Computed density of states near the Fermi level and work function of films with (001) faces

The table below lists density of states near the Fermi level and work function for 15 films with (001) faces. All values were calculated with BLYP in SIESTA. The crystal structures were relaxed beforehand with PBEsol.

```
crystal,crystal structure,film,DOS within 0.2 eV of the Fermi level (states/eV per atom),work function (eV)
CoPd(001),C2/m,8.7 Å,1.30,4.375
TiSi(001),Pnma,12.4 Å,0.79,3.424
NiGe(001),Pnma,5.7 Å,0.50,3.927
MnSi(001),P2_13,6.7 Å,0.57,3.750
BaPtAs(001),P2_13,10.1 Å,0.42,2.583
W2Mo(001),I4/mmm,18.9 Å,0.81,3.225
Li2Pt3B(001),P4_332,5.1 Å,0.31,3.925
MgAl2Cu(001),Cmcm,10.6 Å,0.47,3.628
Al4Ni3(001),C2/m,9.1 Å,0.54,3.770
TiSi2(001),Fddd,10.6 Å,0.59,3.135
ZrSi(001),Pnma,5.3 Å,1.02,3.263
Al6Ni5Pd(001),C2/m,6.1 Å,0.56,4.076
HfN(001),rock salt,6.7 Å,0.31,1.623
MnTe2(001),Pa-3,12.6 Å,0.86,4.067
PtSi(001),Pnma,11.8 Å,0.28,4.281
```

CoPd(001) has the highest density of states near the Fermi level in the table, at 1.30 states/eV per atom. PtSi(001) has the lowest, at 0.28 states/eV per atom. No clear link between the density of states near the Fermi level and the work function appears in these results. Grouped by whether they contain platinum: mean density of states near the Fermi level is 0.34 states/eV per atom for the 3 that do and 0.69 states/eV per atom for those that do not.